This table gathers calculated values of the defect formation energy and maximum shift of a host atom for 6 point defects in crystals that contain osmium. All of them come from SevenNet-0 calculations run in SevenNet.

```
crystal	crystal structure	defect	defect formation energy (eV)	max. shift of a host atom (Å)
ZrOs2	P6_3/mmc	Os vacancy (6-fold site), cell of 35 atoms	2.023	0.05
CsOs2O6	Fd-3m	Os vacancy, cell of 35 atoms	3.426	0.23
Nb3Os	Pm-3n	Os-on-Nb antisite, cell of 32 atoms	1.185	0.03
RuOsAs4	P2/m	As vacancy (next to 1 As, 1 Os and 2 Ru), cell of 23 atoms	2.019	0.17
OsMo3	Pm-3n	Os vacancy, cell of 31 atoms	1.814	0.01
Os3Sn15O14	Cm	Cu interstitial, cell of 33 atoms	1.065	0.26
```

The highest defect formation energy in this set belongs to the Os vacancy in CsOs2O6 (3.426 eV), and the lowest defect formation energy belongs to the Cu interstitial in Os3Sn15O14 (1.065 eV). In this table, defect formation energy and maximum shift of a host atom show no clear relation to each other. The comparison of the Os vacancy in ZrOs2 with the As vacancy in RuOsAs4 shows that nearly equal defect formation energy (2.023 eV against 2.019 eV) can come with a clearly different maximum shift of a host atom (0.05 Å against 0.17 Å).

The defects are neutral, and their energies refer to atoms exchanged with the pure elements.